The elastic constant C44, volume per atom and elastic constant C12 of crystals that contain silicon

We calculated the elastic constant C44, volume per atom and elastic constant C12 of 11 crystals that contain silicon with PET-OMat-S in UPET, and the results are listed below. Unlike the other columns, the mean atomic mass needs no calculation: it comes straight from the formula.

| crystal | structure | C44 (GPa) | volume per atom (Å³) | mean atomic mass (u) | C12 (GPa) |
|---|---|---|---|---|---|
| Si4GeC3 | P-4m2 | 89.8 | 12.571 | 27.63 | 61.14 |
| Si2SnC5 | P3m1 | 82.8 | 11.002 | 29.37 | 98.80 |
| BeFeNiSi | F-43m | 146.9 | 9.812 | 37.91 | 179.43 |
| HfMo2SiO8 | I-4 | 31.9 | 10.438 | 43.87 | 248.38 |
| NbNiSi4 | R-3m | 86.5 | 15.049 | 43.99 | 109.79 |
| Nb2CoNi2Si4 | P3m1 | 64.7 | 14.715 | 52.72 | 123.83 |
| Si2Sn | P3m1 | 35.9 | 25.241 | 58.29 | 35.81 |
| Ba2SrSi6 | P-3m1 | 48.9 | 25.025 | 58.98 | 42.29 |
| CdFe6Si | R-3m | 44.1 | 12.272 | 59.45 | 5.80 |
| Si5Ge5Sn2 | P3m1 | 37.6 | 24.221 | 61.75 | 31.79 |
| CaIn2Si2 | P4mm | 15.6 | 28.468 | 65.18 | 30.60 |

If you sort the crystals by mean atomic mass, the elastic constant C12 generally falls as you go, if not at every single step. Not all crystals follow this pattern. The mean atomic mass is higher for HfMo2SiO8 (43.87 u) than for Si4GeC3 (27.63 u), whereas the elastic constant C12 of HfMo2SiO8 (248.38 GPa) is higher than that of Si4GeC3 (61.14 GPa).

Nb2CoNi2Si4 is a further exception. Its mean atomic mass is higher than that of Si2SnC5 (52.72 u against 29.37 u), yet its elastic constant C12 is higher than that of Si2SnC5 (123.83 GPa against 98.80 GPa). On average, the elastic constant C12 is 137.68 GPa for the 3 crystals that contain nickel and 69.33 GPa for the rest.